For 13 crystals that contain zinc we calculated the density and formation energy with PBE in VASP. The values are set out in the following table.

| crystal | density (g/cm³) | formation energy (eV/atom) |
|---|---|---|
| ZnSiBi2 (R3m) | 6.64 | 0.25 |
| ZnPb (R-3m) | 9.00 | 0.18 |
| SrZn2Si2 (P-3m1) | 4.10 | -0.08 |
| EuZn2SeC (P3m1) | 6.80 | -0.28 |
| CaZn2N2 (P-3m1) | 5.22 | -0.38 |
| BaSrZn2Ge2 (P-6m2) | 5.18 | -0.50 |
| Zn3CdSeS3 (Cm) | 4.47 | -0.73 |
| MgZn2CdSe4 (P-42m) | 4.68 | -0.81 |
| Zn3Cd2CuO6 (P3m1) | 5.85 | -1.07 |
| Zn2CdO3 (P6_3mc) | 5.82 | -1.25 |
| Zn4CdO5 (Cm) | 5.71 | -1.33 |
| Mg5ZnO6 (C2/m) | 4.04 | -2.49 |
| La2ZnSnO6 (R-3) | 6.87 | -2.50 |

Comparing density with formation energy across the table shows no obvious pattern. A similar density does not guarantee a similar formation energy. SrZn2Si2 (4.10 g/cm³) and Mg5ZnO6 (4.04 g/cm³) have formation energies of -0.08 eV/atom and -2.49 eV/atom respectively.